## Calculated volume per atom and density for crystals of space group Cm that contain tin

I calculated the volume per atom and density of 7 crystals of space group Cm that contain tin with r2SCAN in the unnamed code, and the results are in the table below. The mean atomic mass needs no calculation of this kind, since it follows from the formula of each crystal.

\begin{tabular}{lrrr}
\hline
crystal & volume per atom (Å³) & mean atomic mass (u) & density (g/cm³) \\
\hline
Si4GeSn2C5 & 13.65 & 40.20 & 4.891 \\
Si6GeSn & 21.98 & 44.98 & 3.398 \\
Si3GeSn2 & 24.94 & 65.72 & 4.375 \\
SiGe9Sn2 & 24.47 & 76.60 & 5.198 \\
GeSn2C & 21.75 & 80.52 & 6.147 \\
GeSn2TeSe3 & 27.29 & 96.37 & 5.863 \\
HfSnSe4 & 29.93 & 102.18 & 5.669 \\
\hline
\end{tabular}

The smallest volume per atom belongs to Si4GeSn2C5, at 13.65 Å³. The largest belongs to HfSnSe4, at 29.93 Å³. As a rule, a higher mean atomic mass goes with a larger volume per atom in this table, with some exceptions. GeSn2C and Si3GeSn2 go against this. The mean atomic mass of GeSn2C is higher (80.52 u against 65.72 u), but its volume per atom is smaller than that of Si3GeSn2 (21.75 Å³ against 24.94 Å³). If you separate the 4 crystals that contain silicon from the others, the mean volume per atom comes to 21.26 Å³ for them and 26.32 Å³ for the rest.